Table of shear modulus and mean nearest-neighbour distance for crystals of space group Amm2 that contain germanium

Below you will find 16 crystals of space group Amm2 that contain germanium, each with its shear modulus and mean nearest-neighbour distance as calculated in SevenNet with SevenNet-l3i5.

```
crystal        shear modulus (GPa)  mean nearest-neighbour distance (Å)
W2Si3Ge                       95.9                               2.6389
WMoSi3Ge                      92.7                               2.6362
TaWSi3Ge                      92.3                               2.6821
TaNb2Co3SiGe2                 68.8                               2.4552
Ta2NbCo3SiGe2                 68.2                               2.4554
MgTiGeO5                      67.0                               1.8965
MgZnGe4O10                    65.9                               1.8843
Hf2Co4Si3Ge                   54.4                               2.3580
Ti3CoPd2Ge3                   52.0                               2.4855
Cr3Fe3Ge2                     40.2                               2.4524
Hf2Co4SiGe3                   39.7                               2.3777
Ti2NiPd3Ge3                   34.7                               2.5425
Pd4Pt2Si2Ge                   31.4                               2.4686
NiPd5Ge3                      29.4                               2.4793
Ge7C                          19.2                               2.2452
CdGeAs2                       11.4                               2.5169
```

In this table the shear modulus and the mean nearest-neighbour distance show no clear relation to each other.